Computed mean nearest-neighbour distance and elastic constant C11 of crystals with the fluorite structure

The table below lists the mean nearest-neighbour distance and elastic constant C11 of 13 crystals with the fluorite structure, calculated with r2SCAN in VASP.

```
crystal  mean nearest-neighbour distance (Å)  C11 (GPa)
HgSn2                                   3.04         57
HfO2                                    2.18        611
SrCl2                                   3.03         73
GeSn2                                   3.00         48
SnO2                                    2.20        553
AgSn2                                   2.91         81
ZrSe2                                   2.85        179
HgF2                                    2.41        156
ZrO2                                    2.20        563
NiGe2                                   2.46        168
TiO2                                    2.08        652
IrSn2                                   2.76        186
PbF2                                    2.56        114
```

If you compare the elastic constant C11 and the mean nearest-neighbour distance column, you will see that a higher elastic constant C11 mostly goes with a smaller mean nearest-neighbour distance. IrSn2 and HgF2 go against this tendency. The elastic constant C11 is 186 GPa for IrSn2 and 156 GPa for HgF2, so it is higher for IrSn2, but the mean nearest-neighbour distance of IrSn2 is larger: 2.76 Å compared with 2.41 Å. With 3.04 Å, the mean nearest-neighbour distance of HgSn2 is the largest in this table. The mean nearest-neighbour distance of TiO2, 2.08 Å, is the smallest. The series TiO2 2.08 Å, ZrO2 2.20 Å, HfO2 2.18 Å replaces one element by the next one down its group, yet the mean nearest-neighbour distance goes up at some steps and down at others.